Electron affinity, ionisation energy and band gap in a set of films with (110) faces that contain sulfur

Using GPAW 26.7.0 with PBE, the electron affinity, ionisation energy and band gap of 11 films with (110) faces that contain sulfur were calculated, and they are listed in the following table.

\begin{tabular}{lrrrrr}
\hline
crystal & crystal structure & film & electron affinity (eV) & ionisation energy (eV) & band gap (eV) \\
\hline
MgSnPb4S6(110) & P2/m & 7.2 Å & 3.666 & 5.07 & 1.41 \\
CuBS2(110) & I-42d & 7.1 Å & 3.894 & 5.35 & 1.45 \\
Si5Se2S8(110) & – & 10 Å, Se at the surface & 4.213 & 6.32 & 2.11 \\
Cd2SeS(110) & – & 9 Å, S at the surface & 4.504 & 5.85 & 1.34 \\
Li2S(110) & antifluorite & 6.0 Å & 2.143 & 5.31 & 3.17 \\
SiS2(110) & – & 14 Å, S at the surface & 4.299 & 6.77 & 2.48 \\
Na2S(110) & antifluorite & 13.9 Å & 2.332 & 4.57 & 2.24 \\
Si4SO7(110) & – & 12 Å, S at the surface & 3.388 & 6.78 & 3.39 \\
LiGaS2(110) & I-42d & 4.0 Å & 3.348 & 6.46 & 3.11 \\
Si5Te2S8(110) & – & 10 Å, Te at the surface & 4.140 & 5.78 & 1.64 \\
Zn2TeS(110) & – & 9 Å, S at the surface & 4.398 & 5.48 & 1.09 \\
\hline
\end{tabular}

The electron affinity and the band gap tend to move in opposite directions: a larger electron affinity usually goes with a smaller band gap. SiS2(110) and MgSnPb4S6(110) break the pattern. The electron affinity is 4.299 eV for SiS2(110) and 3.666 eV for MgSnPb4S6(110), yet the band gap of SiS2(110), 2.48 eV, is larger than the 1.41 eV of MgSnPb4S6(110). The band gap of Si4SO7(110), 3.39 eV, is the largest value in the table, and that of Zn2TeS(110), 1.09 eV, is the smallest.